## Calculated density, Fermi velocity, elastic constant C11 and Poisson's ratio for crystals of space group F-43m

This table covers 9 crystals of space group F-43m. Their density, Fermi velocity, elastic constant C11 and Poisson's ratio were calculated in the unnamed plane-wave code at the PBEsol level.

| crystal | density (g/cm³) | mean Fermi velocity (×10⁵ m/s) | C11 (GPa) | Poisson's ratio |
|---|---|---|---|---|
| TaIrWMo | 17.4 | 3.664 | 364.78 | 0.3612 |
| TaWMo2 | 14.5 | 7.455 | 474.28 | 0.3085 |
| Fe2IrSn | 12.4 | 3.717 | 212.99 | 0.4076 |
| Fe2CoPb | 11.6 | 3.121 | 191.63 | 0.3655 |
| ScInPdPt | 11.2 | 6.655 | 167.59 | 0.3835 |
| Fe2RuSn | 9.9 | 3.092 | 247.65 | 0.3453 |
| TiAlCuPt | 9.8 | 2.636 | 194.91 | 0.3863 |
| Fe2CoSn | 9.4 | 3.390 | 230.59 | 0.3351 |
| Fe2CoGe | 9.0 | 3.832 | 283.88 | 0.3301 |

- Crystals with a higher elastic constant C11 tend to have a lower Poisson's ratio.
- Compare TaIrWMo and Fe2CoSn: TaIrWMo has the higher elastic constant C11, 364.78 GPa against 230.59 GPa, yet its Poisson's ratio of 0.3612 is higher than the 0.3351 found for Fe2CoSn.
- Here too the tendency fails, for Fe2IrSn and Fe2CoPb. Fe2IrSn has the higher elastic constant C11 (212.99 GPa against 191.63 GPa), and still its Poisson's ratio is higher (0.4076 against 0.3655 for Fe2CoPb).
- The highest Poisson's ratio in the table belongs to Fe2IrSn (0.4076), the lowest to TaWMo2 (0.3085).